Each of the 8 crystals of four elements in this table has its maximum zone-centre phonon frequency without LO shift, density, minimum optical phonon frequency and formation energy from an r2SCAN calculation run in the unnamed plane-wave code.

| crystal | structure | max. phonon at Γ, no LO shift (cm⁻¹) | density (g/cm³) | min. optical phonon at Γ (cm⁻¹) | formation energy (eV/atom) |
|---|---|---|---|---|---|
| CuAgIrRu | P4mm | 248.91 | 13.62 | 92 | 0.1620 |
| LaYGa2O6 | P4/mmm | 779.19 | 6.81 | −139 | −2.8366 |
| Al4SbAsP2 | I-42m | 400.01 | 3.29 | 114 | −0.5540 |
| YAlGaN3 | P3m1 | 681.55 | 5.87 | 91 | −0.9821 |
| AlGaIn4As6 | P3m1 | 359.27 | 5.24 | 31 | −0.4089 |
| BeCd2Se2S | I-4m2 | 485.68 | 5.00 | 46 | −0.7833 |
| Al2CuAsTe2 | I-4m2 | 369.38 | 4.80 | 59 | −0.4790 |
| Ga2In2Sb3As | Pmm2 | 225.38 | 5.54 | 41 | −0.2470 |

Where the maximum zone-centre phonon frequency without LO shift is higher, the formation energy is usually lower. CuAgIrRu and Ga2In2Sb3As do not fit the pattern. The maximum zone-centre phonon frequency without LO shift of CuAgIrRu, 248.91 cm⁻¹, is higher than that of Ga2In2Sb3As, 225.38 cm⁻¹, but its formation energy is higher: 0.1620 eV/atom versus −0.2470 eV/atom. In the table, negative phonon frequencies stand for imaginary ones. An imaginary frequency means the structure is not stable in this form.